Crystals of three elements: electronic permittivity, elastic constant C11 and elastic constant C33

This entry lists 16 crystals of three elements together with their electronic permittivity, elastic constant C11 and elastic constant C33, which I obtained from PBEsol calculations in the unnamed code.

```
crystal,structure,electronic relative permittivity,C11 (GPa),C33 (GPa)
ZnSiO3,R-3,3.853,431,307
Hf2SN2,P6_3/mmc,8.963,297,278
Li4PH,I4_1/a,6.704,42,78
Al5As3P2,R3m,8.998,142,151
PaYO4,I4_1/amd,5.485,399,422
K2Na3I5,I4/mmm,3.232,23,34
RbInS2,I4/mcm,4.936,45,92
ZnSiO3,R3c,4.064,511,386
ZrZnO3,R-3,4.992,289,216
Al4GaP5,I-4,8.730,139,129
MgGeN2,R-3m,6.330,454,433
ScAl3O6,R-3,3.574,420,315
CsP4F13,I-4,2.124,9,12
ScAl5N6,P3m1,5.088,336,310
MgSn2Br6,P-31m,5.513,44,44
YInF6,P4/mmm,2.081,216,217
```

- Of all entries, Al5As3P2 comes out with the highest electronic permittivity (8.998), while YInF6 has the lowest (2.081).
- There is no clear tendency linking the electronic permittivity to the elastic constant C33 among these crystals.
- ZrZnO3 and YInF6 have nearly the same elastic constant C33 (216 GPa and 217 GPa), but clearly different values of electronic permittivity: 4.992 and 2.081.